The values in the table below are the effective hole mass and band gap of 9 crystals that contain sulfur, calculated with PBE using FLEUR. I should add that the structures used here had already been relaxed with PBEsol.

```
crystal           hole mass (mₑ)  band gap (eV)
LiGaS2 (R-3m)              0.576           1.25
Zn4S3O (Cm)                0.400           0.81
AgAuS (Cmcm)               0.126           0.41
La2TeS2 (I4/mmm)           0.358           1.16
Sr3CaS4 (Pm-3m)            0.512           2.39
Ca2SeS (P4/mmm)            0.430           2.11
Y2Se2S (P-6m2)             0.289           0.85
La2SO2 (P-3m1)             1.625           3.10
MgZn2S3 (P3m1)             0.542           2.37
```

The band gap and the effective hole mass broadly go together here, so that a larger band gap usually comes with a larger effective hole mass. Sr3CaS4 and LiGaS2 go against the trend. With a band gap of 2.39 eV, Sr3CaS4 lies above LiGaS2 at 1.25 eV, while its effective hole mass is smaller, at 0.512 mₑ against 0.576 mₑ. The largest band gap belongs to La2SO2 and the smallest band gap belongs to AgAuS, with values of 3.10 eV and 0.41 eV.

Keep in mind that PBE usually gives band gaps smaller than those measured.